The table below lists the change in volume per atom, maximum gap near the Fermi level and distance to the site's neighbours of 10 point defects in crystals that contain germanium. All values were calculated with PBEsol in the unnamed plane-wave code.

```
crystal	crystal structure	defect	change in volume (%)	max. gap near the Fermi level (eV)	mean distance to neighbours (Å)
ScNbGe2O8	I-4	Sb-doped, cell of 24 atoms	4.9	1.729	2.07
CaTiGeO5	C2/c	Cl-doped, cell of 32 atoms	2.8	2.760	2.18
BaGeB2O6	R-3	12.5% Al	2.0	3.971	1.77
Si5Ge7	C2	20% Ga	1.3	0.312	2.42
BaLiAgGeSe4	I-4	In-doped, cell of 32 atoms	0.6	0.679	2.56
Hf2SiGeO8	I-4m2	3.12% N	0.5	3.465	1.72
ZnCu2GeS4	Pmn2_1	Ga-doped, cell of 32 atoms	0.0	0.600	2.28
Sc2Ge2Te4Se	Cm	Zn-doped, cell of 36 atoms	-0.2	0.496	2.90
Sr2GeS4	P2_1/m	Lu-doped, cell of 28 atoms	-2.5	1.069	2.84
ScGaSiGeO7	P1	B-doped, cell of 44 atoms	-2.8	3.339	1.48
```

The distance to the site's neighbours ranged from 1.48 Å for B-doped ScGaSiGeO7 to 2.90 Å for Zn-doped Sc2Ge2Te4Se. I found that a larger maximum gap near the Fermi level usually went together with a smaller distance to the site's neighbours.

The trend was broken by BaGeB2O6 with 12.5% Al and B-doped ScGaSiGeO7: although the maximum gap near the Fermi level of BaGeB2O6 with 12.5% Al (3.971 eV) was larger than that of B-doped ScGaSiGeO7 (3.339 eV), its distance to the site's neighbours (1.77 Å) was larger than that of B-doped ScGaSiGeO7 (1.48 Å). The 5 crystals that contain oxygen had a mean distance to the site's neighbours of 1.84 Å, while the mean for the remaining crystals was 2.60 Å.